### Crystals that contain nickel: density, mean nearest-neighbour distance and formation energy

Let's look at 7 crystals that contain nickel. We use SevenNet 0.13.0 with SevenNet-l3i5 to calculate their density, mean nearest-neighbour distance and formation energy, and the table sums them up. We don't compute the mean atomic mass. It follows directly from the chemical formula.

```
crystal	mean atomic mass (u)	density (g/cm³)	mean nearest-neighbour distance (Å)	formation energy (eV/atom)
Ni2PdIrSi4 (Pm)	66.0	8.1	2.347	-0.563
HfNiRuSi2 (Cccm)	78.9	8.9	2.420	-0.759
LuNi5 (P6/mmm)	78.1	9.8	2.471	-0.362
AlNi (CsCl type)	42.8	5.9	2.500	-0.679
NiPt (Pmmn)	126.9	15.8	2.543	0.029
AlNiWMo (F-43m)	91.4	10.6	2.653	0.001
Zr2Ni (I4/mcm)	80.4	7.2	2.718	-0.332
```

Mean nearest-neighbour distance and formation energy tend to move together here: a larger mean nearest-neighbour distance usually comes with a higher formation energy. Take Zr2Ni and NiPt. The mean nearest-neighbour distance of Zr2Ni is larger, 2.718 Å against 2.543 Å, but its formation energy, −0.332 eV/atom, is lower than that of NiPt, 0.029 eV/atom. If we scan the mean nearest-neighbour distance column, Zr2Ni comes out on top and Ni2PdIrSi4 ends up at the bottom. Keep in mind that calculations like these cannot show whether every one of these crystals can be made. Some exist only on paper.